The table below lists the calculated mean nearest-neighbour distance and lattice parameter c of 7 crystals of space group I4/mcm that contain sulfur, obtained with PBEsol in the unnamed plane-wave code.

| crystal | mean nearest-neighbour distance (Å) | c (Å) |
|---|---|---|
| PbS2 | 2.4046 | 7.462 |
| KInS2 | 2.6975 | 6.671 |
| InS | 2.6862 | 6.543 |
| InTlS2 | 2.6984 | 6.629 |
| CsInS2 | 2.7370 | 6.883 |
| TlS | 2.7529 | 6.812 |
| RbInS2 | 2.7151 | 6.746 |

The mean nearest-neighbour distance ranges from 2.4046 Å for PbS2 up to 2.7529 Å for TlS. If the crystals are sorted by mean nearest-neighbour distance, the lattice parameter c column does not follow in any clear way. Going down a group for a single element gives the series KInS2 2.6975 Å, RbInS2 2.7151 Å, CsInS2 2.7370 Å, along which the mean nearest-neighbour distance increases at every step.